Density of states near the Fermi level, degree of spin polarisation near the Fermi level and Fermi velocity of crystals that contain cobalt: calculated values

This table holds calculated density of states near the Fermi level, degree of spin polarisation near the Fermi level and Fermi velocity for 8 crystals that contain cobalt. The calculations used PW91 and were run in FLEUR. Before these calculations, I relaxed the crystal structures with PBE.

| crystal | structure | DOS within 0.2 eV of the Fermi level (states/eV per atom) | degree of spin polarisation (%) | mean Fermi velocity (×10⁵ m/s) |
|---|---|---|---|---|
| FeCoNi2 | Cmmm | 0.783 | 60 | 3.217 |
| MnCoNiPd | Pmmm | 1.082 | 34 | 2.772 |
| MnGaCo2 | Heusler | 0.582 | 70 | 1.936 |
| MnCo2Ge | Heusler | 0.330 | 97 | 4.994 |
| Co3Ir | R-3m | 1.344 | 35 | 2.771 |
| Fe2Co | Fmmm | 0.678 | 35 | 3.854 |
| TiCo | CsCl type | 0.926 | 40 | 3.410 |
| CoSe | NiAs type | 0.964 | 3 | 3.271 |

The highest degree of spin polarisation near the Fermi level in the table belongs to MnCo2Ge (97 %), the lowest to CoSe (3 %). The degree of spin polarisation near the Fermi level and the density of states near the Fermi level tend to move in opposite directions in this set. Against this trend, Co3Ir has a density of states near the Fermi level of 1.344 states/eV per atom, which is higher than the 0.964 states/eV per atom of CoSe, although its degree of spin polarisation near the Fermi level of 35 % is higher than the 3 % of CoSe. Crystals that contain manganese (3 of them) average 67 % in degree of spin polarisation near the Fermi level, while the others average 35 %.